## Crystals that contain barium: mean nearest-neighbour distance and band gap

We consider here 10 crystals that contain barium, whose mean nearest-neighbour distance and band gap were computed with r2SCAN in VASP 6.6.1 and are listed in the table that follows.

| crystal | structure | mean nearest-neighbour distance (Å) | band gap (eV) |
|---|---|---|---|
| Ba2TaSbO6 | Fm-3m | 2.2238 | 2.0 |
| BaPtP | P2_13 | 2.6295 | 0.0 |
| BaSrZr2O6 | Pmma | 2.2079 | 3.9 |
| Ba3Nb2PbO9 | P6_3/mmc | 2.1610 | 3.1 |
| BaCdSb2 | I4/mmm | 3.1782 | 0.0 |
| BaSrMgWO6 | F-43m | 2.1260 | 3.2 |
| BaPd2BiAs | P4mm | 2.7844 | 0.0 |
| BaSb2 | P2_1/m | 3.1292 | 0.0 |
| Ba3SrTa2O9 | P-3m1 | 2.1855 | 3.9 |
| BaSrSn2Se6 | Imm2 | 2.7990 | 0.0 |

- The mean nearest-neighbour distance ranges from 2.1260 Å for BaSrMgWO6 to 3.1782 Å for BaCdSb2.
- There is a general tendency for the mean nearest-neighbour distance to be smaller in those crystals whose band gap is larger.
- The tendency does not hold for BaSrZr2O6 and Ba3Nb2PbO9. Although the band gap of BaSrZr2O6 is larger (3.9 eV as against 3.1 eV), its mean nearest-neighbour distance of 2.2079 Å is larger than the 2.1610 Å of Ba3Nb2PbO9.